Calculated density of states near the Fermi level and work function of films with (010) faces

We collect here the density of states near the Fermi level and work function of 13 films with (010) faces. Each value was computed with r2SCAN using the unnamed code. The geometries used here come from an earlier relaxation with PBE.

| crystal | crystal structure | film | DOS within 0.2 eV of the Fermi level (states/eV per atom) | work function (eV) |
|---|---|---|---|---|
| NaY2ScS4(010) | C2/m | 7.7 Å | 0.42 | 2.71 |
| Zr3TiN2(010) | Amm2 | 7.7 Å | 0.75 | 3.33 |
| HfWO4(010) | Cmmm | 7.0 Å | 0.50 | 3.47 |
| Nb2CN(010) | C2/m | 7.9 Å | 0.43 | 3.56 |
| Mg2PdPt(010) | C2/m | 7.5 Å | 0.38 | 3.71 |
| BaPd2BiSb(010) | Pmm2 | 17.1 Å | 0.53 | 3.79 |
| LiZrNbCu(010) | Pmm2 | 19.5 Å | 0.84 | 3.94 |
| ZrHfN2(010) | C2/m | 6.4 Å | 0.53 | 3.95 |
| In2Ni3Sb2(010) | Cm | 6.1 Å | 0.55 | 4.54 |
| Nb2W3(010) | Fmmm | 4.5 Å | 1.12 | 4.60 |
| CoAgSn2(010) | Pmn2_1 | 20.7 Å | 0.55 | 4.62 |
| NiPtSi2(010) | Pmc2_1 | 17.6 Å | 0.42 | 4.73 |
| IrMoO5(010) | Amm2 | 9.9 Å | 0.30 | 5.34 |

The work function varies without a clear dependence on the density of states near the Fermi level.